This table holds the maximum gap near the Fermi level and maximum atomic spin moment for 9 point defects in crystals that contain oxygen. None of it is measured: the numbers were computed with rSCAN, using VASP. Before these calculations, all structures had been relaxed with PBE.

\begin{tabular}{lrrrr}
\hline
crystal & crystal structure & defect & max. gap near the Fermi level (eV) & max. spin moment of an atom (μB) \\
\hline
InHO2 & Pmn2\_1 & In vacancy, cell of 31 atoms & 1.6 & 0.7 \\
Cs2BiSbO4 & C2 & 6.25\% N & 1.7 & 0.4 \\
LuVO4 & I4\_1/a & H interstitial, cell of 25 atoms & 2.2 & 0.9 \\
Zr3Hf2O10 & I4/mmm & 10\% N & 2.4 & 0.5 \\
KSbO3 & R-3 & Sn-doped, cell of 40 atoms & 2.9 & 0.1 \\
Zr3HfO8 & Pmm2 & Bi-doped, cell of 24 atoms & 3.4 & 0.1 \\
YTaO4 & P2/c & Li interstitial, cell of 25 atoms & 4.5 & 0.4 \\
CsBe2BO3F2 & R32 & B vacancy, cell of 35 atoms & 4.6 & 0.8 \\
Al2O3 & R-3c & Al vacancy, cell of 39 atoms & 6.1 & 0.4 \\
\hline
\end{tabular}

Knowing the maximum gap near the Fermi level of a crystal here does not tell you much about its maximum atomic spin moment.